On the maximum shift of a host atom, defect formation energy and density of states near the Fermi level of point defects in crystals that contain gallium

The table below lists the maximum shift of a host atom, defect formation energy and density of states near the Fermi level of 6 point defects in crystals that contain gallium, which I calculated with r2SCAN+rVV10 in the unnamed plane-wave code.

| crystal | crystal structure | defect | max. shift of a host atom (Å) | defect formation energy (eV) | DOS within 0.4 eV of the Fermi level (states/eV per atom) |
|---|---|---|---|---|---|
| Al3GaIn2As6 | C2/m | In vacancy, cell of 35 atoms | 0.6 | 1.17 | 0.3 |
| GaGe3BiTe6 | R3m | Te vacancy (site 2 of 6), cell of 32 atoms | 0.3 | 1.25 | 0.3 |
| SrGa2NiPt | P4/nmm | Ni-on-Ga antisite (4-fold site), cell of 30 atoms | 0.1 | 1.42 | 0.5 |
| ThGa | Pnma | Th vacancy (site 2 of 2), cell of 31 atoms | 0.1 | 2.38 | 0.8 |
| Li2Ga4PtRh | R-3m | Rh-on-Li antisite, cell of 32 atoms | 0.0 | -0.23 | 0.3 |
| GaFe3Co4 | P4/mmm | Ga-on-Fe antisite (site 3 of 3), cell of 32 atoms | 0.0 | 0.25 | 0.3 |

If we sort the table by defect formation energy, the Rh-on-Li antisite in Li2Ga4PtRh comes at one end with -0.23 eV and the Th vacancy in ThGa at the other with 2.38 eV. If I compare two crystals from the table, the one with the higher density of states near the Fermi level more often than not has the higher defect formation energy. Every defect considered is neutral, and I measure its energy against the pure elements as the source and sink of atoms.